The table gives electronic permittivity and formation energy of 9 crystals of space group P1. These are calculated values, obtained with PBEsol in the unnamed plane-wave code.

```
crystal,electronic relative permittivity,formation energy (eV/atom)
AlAgSiTe3Se,9.939,-0.2607
GaAg2BSeS3,8.345,-0.3704
Mg4Si2GeSnN8,4.940,-0.8879
Li2AlInSeS3,5.008,-1.0789
Si3GeN4O2,3.578,-1.4524
KNaLi6Pb2O8,3.962,-1.5601
TaV3O10,7.568,-2.4353
ZrSi3Ge2O12,2.868,-2.4998
Si3GeO8,2.143,-2.5142
```

AlAgSiTe3Se has the highest formation energy in the table, at -0.2607 eV/atom. Si3GeO8 has the lowest, at -2.5142 eV/atom. Crystals with a higher electronic permittivity mostly have a higher formation energy as well. TaV3O10 and Mg4Si2GeSnN8 do not fit. With 7.568 against 4.940, TaV3O10 has the higher electronic permittivity. Its formation energy, -2.4353 eV/atom, is nonetheless lower than that of Mg4Si2GeSnN8, -0.8879 eV/atom.